# Density and density of states near the Fermi level for a set of crystals of two elements

This table contains 9 crystals of two elements and their density and density of states near the Fermi level, each calculated with BEEF-vdW in VASP 6.6.1.

| crystal | structure | density (g/cm³) | DOS within 0.2 eV of the Fermi level (states/eV per atom) |
|---|---|---|---|
| CoPt3 | Cu3Au type | 17.9 | 1.391 |
| TaPd | P4/mmm | 14.4 | 0.796 |
| Ti3Ir | Pm-3n | 8.8 | 1.426 |
| Cr5Mo3 | P4/mmm | 8.6 | 0.723 |
| In2Rh | antifluorite | 8.3 | 0.552 |
| BiO2 | I4_1/amd | 7.2 | 0.268 |
| TiCu2 | Cmcm | 7.1 | 0.623 |
| TaAl3 | I4/mmm | 6.8 | 0.172 |
| LaSi2 | I4_1/amd | 5.0 | 0.520 |

Of the crystals listed, Ti3Ir has the highest density of states near the Fermi level (1.426 states/eV per atom) and TaAl3 the lowest density of states near the Fermi level (0.172 states/eV per atom). Crystals with a higher density tend to have a higher density of states near the Fermi level. CoPt3 and Ti3Ir run against this tendency: CoPt3 has the higher density (17.9 g/cm³ against 8.8 g/cm³), yet its density of states near the Fermi level is lower (1.391 states/eV per atom against 1.426 states/eV per atom).